Calculated electron affinity and minimum direct gap of films with (100) faces that contain sulfur

Calculated values of the electron affinity and minimum direct gap are reported for 7 films with (100) faces that contain sulfur. SIESTA was used throughout, with PBEsol as the method. Prior to these calculations, all structures were relaxed at the r2SCAN level.

| crystal | crystal structure | film | electron affinity (eV) | minimum direct gap (eV) |
|---|---|---|---|---|
| Cu2GeS3(100) | Imm2 | 5.6 Å | 5.05 | 0.24 |
| CuSbS2(100) | Pnma | 15.0 Å | 4.82 | 0.59 |
| CdBiS2Br(100) | C2/m | 19.9 Å | 4.14 | 0.82 |
| Pb2SeS(100) | P4/nmm | 6.4 Å | 3.81 | 1.19 |
| Cd5TeSe2S2(100) | I-4m2 | 8.6 Å | 4.19 | 1.29 |
| Li2GePbS4(100) | I-42m | 13.0 Å | 4.15 | 2.00 |
| CaSO4(100) | Cmcm | 10.5 Å | 1.40 | 5.95 |

In most cases, the electron affinity is smaller where the minimum direct gap is larger. An exception is found for Cd5TeSe2S2(100) and CdBiS2Br(100). The minimum direct gap of Cd5TeSe2S2(100) is larger (1.29 eV against 0.82 eV), yet its electron affinity is larger (4.19 eV against 4.14 eV).